Density and volume per atom of crystals that contain oxygen

The table lists the density and volume per atom of 11 crystals that contain oxygen, calculated with PBE in the unnamed code. The column for mean atomic mass comes from the formula, not from the calculations.

```
crystal           density (g/cm³)  volume per atom (Å³)  mean atomic mass (u)
Ba5HfO2 (P-3m1)              5.60                  33.2                112.14
SrZr2O3 (P6/mmm)             3.56                  24.7                 53.01
SnO2 (Ama2)                  3.58                  23.3                 50.24
Cd3O2 (I4/mmm)               6.36                  19.3                 73.85
SnO3 (P6/mmm)                5.69                  12.2                 41.68
Zn4SeO3 (P6_3mc)             5.52                  14.6                 48.56
TeO (C2/c)                   6.65                  17.9                 71.80
Zn3SnO (Pm-3m)               6.62                  16.6                 66.17
BiO3 (P4_132)                5.71                  18.7                 64.24
MgO (R3m)                    2.73                  12.3                 20.15
Zn2BeO3 (P6/mmm)             3.46                  15.0                 31.29
```

The density ranges from 2.73 g/cm³ for MgO to 6.65 g/cm³ for TeO. The mean atomic mass and the density tend to rise together: a higher mean atomic mass usually comes with a higher density. The tendency does not hold for Ba5HfO2 and Zn3SnO. Although Ba5HfO2 has a higher mean atomic mass (112.14 u against 66.17 u), its density of 5.60 g/cm³ is lower than the 6.62 g/cm³ of Zn3SnO. The lower density of Ba5HfO2 compared with Zn3SnO comes from its larger volume per atom, 33.2 Å³ against 16.6 Å³. This outweighs the heavier atoms of Ba5HfO2.